For 8 crystals that contain cadmium, the band gaps given below were calculated with HSE06@PBE in GPAW 26.7.0. The crystal structures had been relaxed beforehand with PBE. Unlike the other columns, the mean atomic mass comes from the formula, not from the calculations.

| crystal | band gap (eV) | mean atomic mass (u) |
|---|---|---|
| MgZn6CdO8 (Imm2) | 2.511 | 41.06 |
| MgCd2Te3 (P3m1) | 1.682 | 105.32 |
| Mg3CdTe2Se2 (Cmm2) | 2.241 | 74.81 |
| Cd4SeS3 (P-43m) | 1.689 | 78.10 |
| ZnCd3S4 (Amm2) | 2.022 | 66.36 |
| La2CdP2Te (P-6m2) | 1.768 | 96.63 |
| Zn3Cd3TeSe3S2 (P31m) | 1.688 | 80.17 |
| Cd2SiGeN4 (Pc) | 2.292 | 47.70 |

No crystal in the table exceeds MgZn6CdO8 in band gap, at 2.511 eV, and none falls below MgCd2Te3, at 1.682 eV. Ordered by band gap, the crystals fall roughly into the reverse order of mean atomic mass. Mg3CdTe2Se2 is an exception: its band gap is larger than that of ZnCd3S4 (2.241 eV against 2.022 eV), yet its mean atomic mass is higher (74.81 u against 66.36 u). Although the band gap is almost equal for the two crystals (1.682 eV for MgCd2Te3, 1.689 eV for Cd4SeS3), they differ clearly in mean atomic mass (105.32 u against 78.10 u). Splitting the table into the 3 crystals that contain sulfur and the rest gives a mean band gap of 1.800 eV for the first group and 2.099 eV for the second.